Calculated formation energy and mean nearest-neighbour distance of crystals of space group P2 that contain silicon

Below are 18 crystals of space group P2 that contain silicon, each with its formation energy and mean nearest-neighbour distance as calculated with SevenNet-l3i5 in SevenNet 0.13.0.

| crystal | formation energy (eV/atom) | mean nearest-neighbour distance (Å) |
|---|---|---|
| HfSi2GeO8 | -2.4410 | 1.8267 |
| SiGePbS6 | -0.1318 | 2.2252 |
| TiSiCO6 | -2.1977 | 1.5089 |
| SiGe2SnO8 | -1.7608 | 1.8614 |
| HfSi2SnO8 | -2.4380 | 1.8310 |
| ZrSiGeO6 | -2.4930 | 1.7075 |
| TiTaVSi6 | -0.4972 | 2.5235 |
| ZrSiGeS6 | -0.5529 | 2.2103 |
| SiSnPb2O8 | -1.3895 | 1.9335 |
| SiGeSnO6 | -1.8590 | 1.7011 |
| HfSiGeO6 | -2.5563 | 1.7026 |
| HfSiSnO6 | -2.4443 | 1.7699 |
| SiGe2PbO8 | -1.5578 | 1.8458 |
| HfNbVSi6 | -0.4952 | 2.5433 |
| SiGeSnPbO8 | -1.5170 | 1.8982 |
| SiGeO4 | -2.1884 | 1.6672 |
| TiSiGeO6 | -2.4581 | 1.6908 |
| TiTaNbSi6 | -0.5345 | 2.5644 |

In general, the formation energy rises with the mean nearest-neighbour distance, although not in every case. ZrSiGeO6 departs from this tendency: its mean nearest-neighbour distance is larger than that of TiSiCO6 (1.7075 Å against 1.5089 Å), yet its formation energy is lower (-2.4930 eV/atom against -2.1977 eV/atom). HfSi2GeO8 and SiGeSnO6 also depart from the tendency: HfSi2GeO8 has the larger mean nearest-neighbour distance (1.8267 Å against 1.7011 Å), yet its formation energy is lower (-2.4410 eV/atom against -1.8590 eV/atom). In the series TiSiGeO6 -2.4581 eV/atom, ZrSiGeO6 -2.4930 eV/atom, HfSiGeO6 -2.5563 eV/atom, one element moves down its group from entry to entry, and the formation energy decreases every time. These results do not establish that every crystal listed can be synthesised. Some are known only as calculated structures.